## Computed change in volume per atom and maximum atomic spin moment across point defects in crystals that contain nitrogen

Each of the 7 point defects in crystals that contain nitrogen in the table was calculated with PBEsol in VASP 6.6.1, and the columns give the resulting change in volume per atom and maximum atomic spin moment.

| crystal | crystal structure | defect | change in volume (%) | max. spin moment of an atom (μB) |
|---|---|---|---|---|
| Ti5In2CoN2 | I4/mmm | 20% Zr | 4.47 | 0.6 |
| MgSnN2 | R3m | C-doped, cell of 28 atoms | 1.06 | 0.4 |
| Si5GeN8 | Pm | 6.25% C | 1.29 | 0.3 |
| Ba2H3NO6 | P-62m | Y-doped, cell of 24 atoms | -9.67 | 0.2 |
| MgSiN2 | Pna2_1 | 12.5% Sb | 4.04 | 0.2 |
| KLiSnN2 | P-4m2 | Ga-doped, cell of 30 atoms | -1.66 | 0.1 |
| Si2GeN4 | Pm | 6.25% S | 4.99 | 0.1 |

Sorting by change in volume per atom gives no clear order in maximum atomic spin moment.